### Data for crystals of space group I-4m2: density of states near the Fermi level and maximum atomic spin moment

This table holds calculated density of states near the Fermi level and maximum atomic spin moment for 11 crystals of space group I-4m2. I ran the calculations in GPAW 26.7.0 at the PBE level. For the structures I relied on a prior relaxation with PBEsol. I did not calculate the mean atomic mass. It follows directly from the formula of each crystal.

```
crystal    mean atomic mass (u)  DOS within 0.2 eV of the Fermi level (states/eV per atom)  max. spin moment of an atom (μB)
VSbO4                        39                                                        0.3                             1.611
CaCoNiP2                     44                                                        0.7                             0.535
AlCoNiCu                     52                                                        1.2                             0.726
ZrCoNiSi2                    53                                                        0.7                             0.382
Fe2CoNi                      57                                                        0.9                             2.536
CaCoNiAs2                    62                                                        0.7                             0.707
LaCoCuSi2                    64                                                        0.7                             0.595
ZrVIrSi2                     78                                                        0.6                             1.569
CaCoNiSb2                    80                                                        0.8                             0.615
RbMnTe2                      99                                                        0.4                             3.681
CaMnFeBi2                   114                                                        0.8                             2.806
```

In this table the highest density of states near the Fermi level belongs to AlCoNiCu, with 1.2 states/eV per atom, and the lowest density of states near the Fermi level to VSbO4, with 0.3 states/eV per atom. I see no clear relation between the maximum atomic spin moment and the density of states near the Fermi level in this table. The 7 crystals that contain cobalt have a mean density of states near the Fermi level of 0.8 states/eV per atom, the others one of 0.5 states/eV per atom.